For 10 crystals of space group R32 that contain indium, the lattice parameter a and band gap shown below come from calculations with r2SCAN, run in VASP 6.6.1. Of all the numbers in the table, only the mean atomic mass is fixed by the formula instead of calculated.

```
crystal     a (Å)  band gap (eV)  mean atomic mass (u)
AlInO3     5.1854            3.2                  38.0
Mg5In      5.4479            0.0                  39.4
LaAl2InO6  5.2765            2.5                  40.4
ScInO3     5.4231            3.5                  41.6
CaZrIn2O6  5.7259            3.3                  45.7
GaInO3     5.2797            2.3                  46.5
AlIn3O6    5.3337            2.4                  46.7
ZrIn2SnO6  5.7701            1.6                  53.6
ZnIn5      5.6311            0.0                 106.6
In5Au6Bi   7.5513            0.0                 163.7
```

Where the mean atomic mass is higher, the lattice parameter a is mostly larger too. The tendency has exceptions, among them GaInO3 and Mg5In. Although the mean atomic mass of GaInO3 is higher, at 46.5 u against 39.4 u, its lattice parameter a is smaller: 5.2797 Å against 5.4479 Å. Looking at lattice parameter a alone, In5Au6Bi leads with 7.5513 Å, and AlInO3 trails with 5.1854 Å. On average, the lattice parameter a comes to 5.4278 Å for the 7 crystals that contain oxygen, and to 6.2101 Å for the rest.